### Films with (010) faces: band gap and ionisation energy

In this experiment the band gap and ionisation energy of 12 films with (010) faces were computed with HSE06, and VASP 6.6.1 was used for all runs. The table collects the results. The geometries come from a prior relaxation with PBE, a method other than the one used for the properties.

<table>
<tr><th>crystal</th><th>crystal structure</th><th>film</th><th>band gap (eV)</th><th>ionisation energy (eV)</th></tr>
<tr><td>ZnHg2Te3(010)</td><td>Imm2</td><td>13.7 Å</td><td>1.2</td><td>5.5</td></tr>
<tr><td>AlIn4As5(010)</td><td>Cm</td><td>4.3 Å</td><td>2.3</td><td>5.6</td></tr>
<tr><td>SnS(010)</td><td>Pnma</td><td>8.0 Å</td><td>1.6</td><td>5.5</td></tr>
<tr><td>Si2N2O(010)</td><td>Cmc2_1</td><td>8.3 Å</td><td>4.3</td><td>7.5</td></tr>
<tr><td>Sc2BiN3(010)</td><td>Immm</td><td>7.2 Å</td><td>0.9</td><td>3.7</td></tr>
<tr><td>TaVO5(010)</td><td>P2_1/m</td><td>9.4 Å</td><td>2.6</td><td>7.5</td></tr>
<tr><td>AlGa2SbAs2(010)</td><td>Cm</td><td>4.2 Å</td><td>2.2</td><td>5.6</td></tr>
<tr><td>Sc2Se3(010)</td><td>Pnma</td><td>7.6 Å</td><td>2.5</td><td>6.7</td></tr>
<tr><td>HfTiO4(010)</td><td>P2/c</td><td>11.2 Å</td><td>4.8</td><td>8.7</td></tr>
<tr><td>HfPbS3(010)</td><td>Pnma</td><td>5.7 Å</td><td>2.6</td><td>6.4</td></tr>
<tr><td>LaBO3(010)</td><td>P2_1/m</td><td>5.1 Å</td><td>5.2</td><td>7.6</td></tr>
<tr><td>Si3Ge(010)</td><td>P2_1/m</td><td>3.9 Å, H-capped</td><td>3.6</td><td>6.1</td></tr>
</table>

In most pairs of crystals, the one with the higher ionisation energy also has the larger band gap. The ionisation energy of Sc2Se3(010) is higher than that of Si3Ge(010), 6.7 eV compared with 6.1 eV, and still its band gap is smaller: 2.5 eV for Sc2Se3(010), 3.6 eV for Si3Ge(010). The highest ionisation energy in this set belongs to HfTiO4(010) (8.7 eV) and the lowest to Sc2BiN3(010) (3.7 eV). TaVO5(010) and LaBO3(010) sit almost level in ionisation energy (7.5 eV and 7.6 eV), while their band gap values, 2.6 eV and 5.2 eV, are well apart.